Results for crystals that contain tin: minimum direct gaps

This table collects 13 crystals that contain tin. Their minimum direct gaps were calculated with GPAW at the r2SCAN+D3(BJ) level. The mean atomic mass column needs no calculation of its own, since the formula fixes it.

| crystal | structure | minimum direct gap (eV) | mean atomic mass (u) |
|---|---|---|---|
| HfSn2Se5S | Cm | 0.99 | 93.65 |
| SnBr4 | P2_1/c | 2.98 | 87.67 |
| HfSn2SeS5 | Cm | 1.43 | 72.80 |
| MgSnO2 | P2_1/m | 2.65 | 43.75 |
| SnSeS | C2/m | 1.43 | 76.58 |
| MgSn3O4 | Pmm2 | 2.15 | 55.55 |
| HfSn3Se8 | P-3m1 | 0.58 | 97.20 |
| MoSnSeS3 | P3m1 | 1.20 | 64.97 |
| SnH9C3Br | P2_1/m | 4.94 | 17.41 |
| CdSnO2 | P4/nmm | 1.32 | 65.78 |
| SnPbAs2 | R3m | 0.68 | 118.94 |
| PtSnSe2S2 | P3m1 | 1.39 | 89.31 |
| Pt2SnSe4S2 | C2 | 0.96 | 98.76 |

Among the crystals in the table, SnH9C3Br has the largest minimum direct gap at 4.94 eV, and HfSn3Se8 has the smallest at 0.58 eV. Looking at mean atomic mass and minimum direct gap side by side, most crystals with a higher mean atomic mass show a smaller minimum direct gap. The trend does not hold for SnBr4 and MoSnSeS3. SnBr4 has a higher mean atomic mass than MoSnSeS3 (87.67 u and 64.97 u). Its minimum direct gap of 2.98 eV is still larger than the 1.20 eV of MoSnSeS3.